# Table of density, mean nearest-neighbour distance and formation energy for crystals of space group R-3m that contain iridium

This table lists the density, mean nearest-neighbour distance and formation energy of 8 crystals of space group R-3m that contain iridium, as calculated with PET-MAD-S 1.6 in UPET 0.3.1. Unlike the other columns, the mean atomic mass comes directly from the formula.

| crystal | density (g/cm³) | mean atomic mass (u) | mean nearest-neighbour distance (Å) | formation energy (eV/atom) |
|---|---|---|---|---|
| Lu4Zn2CuIr | 11.579 | 135.8 | 2.9072 | -0.56 |
| IrRu | 17.514 | 146.6 | 2.6975 | -0.01 |
| PdIr | 17.087 | 149.3 | 2.7017 | 0.03 |
| Y4Zn2CuIr | 7.240 | 92.8 | 2.9870 | -0.52 |
| Sc4Zn2CuIr | 6.701 | 70.8 | 2.8106 | -0.58 |
| In4AuIr | 10.419 | 141.4 | 2.7467 | -0.32 |
| PtIr | 21.776 | 193.7 | 2.7440 | 0.08 |
| Al2PtIr | 13.095 | 110.3 | 2.5926 | -1.00 |

With 0.08 eV/atom, PtIr has the highest formation energy listed, while Al2PtIr has the lowest at -1.00 eV/atom. In most cases, the crystals whose formation energy is higher also have a higher mean atomic mass. One exception is Y4Zn2CuIr: its formation energy is higher than that of Lu4Zn2CuIr (-0.52 eV/atom against -0.56 eV/atom), yet its mean atomic mass is lower (92.8 u against 135.8 u).

Whether every crystal listed here can actually be made is not settled by these calculations. Some are known only on paper.